The maximum gap near the Fermi level and outward shift of the neighbours of 8 point defects in crystals that contain oxygen were computed with PBE. VASP 6.6.1 was used for all runs, and the table shows the results.

| crystal | crystal structure | defect | max. gap near the Fermi level (eV) | mean outward shift of neighbours (Å) |
|---|---|---|---|---|
| Al2O3 | C2/m | Al vacancy (6-fold site), cell of 29 atoms | 4.6 | 0.22 |
| ZrHf3O8 | Pmm2 | Hf vacancy (site 1 of 2), cell of 23 atoms | 3.5 | 0.20 |
| Mg3ZnO4 | Cmmm | Mg vacancy (site 1 of 2), cell of 31 atoms | 3.1 | 0.13 |
| Mg2ZnO3 | P-3m1 | Mg vacancy, cell of 23 atoms | 2.8 | 0.13 |
| AlGa2InO6 | Cm | Al-on-Ga antisite (site 2 of 2), cell of 30 atoms | 2.1 | -0.07 |
| MgGaInO4 | R3m | Ga vacancy, cell of 27 atoms | 1.6 | 0.15 |
| Li5SbO5 | C2/m | O vacancy (site 2 of 3), cell of 32 atoms | 1.3 | 0.03 |
| MgZnCdO3 | P3m1 | O vacancy (next to 1 Cd and 3 Mg), cell of 23 atoms | 1.2 | -0.03 |

The maximum gap near the Fermi level is largest for the Al vacancy in Al2O3 (4.6 eV) and smallest for the O vacancy in MgZnCdO3 (1.2 eV). The outward shift of the neighbours and the maximum gap near the Fermi level tend to rise together. A larger outward shift of the neighbours usually comes with a larger maximum gap near the Fermi level. The O vacancy in Li5SbO5 and the Al-on-Ga antisite in AlGa2InO6 break the tendency. With 0.03 Å, the O vacancy in Li5SbO5 has a larger outward shift of the neighbours than the Al-on-Ga antisite in AlGa2InO6, which has -0.07 Å. Yet the maximum gap near the Fermi level of the O vacancy in Li5SbO5, 1.3 eV, is smaller than that of the Al-on-Ga antisite in AlGa2InO6, 2.1 eV.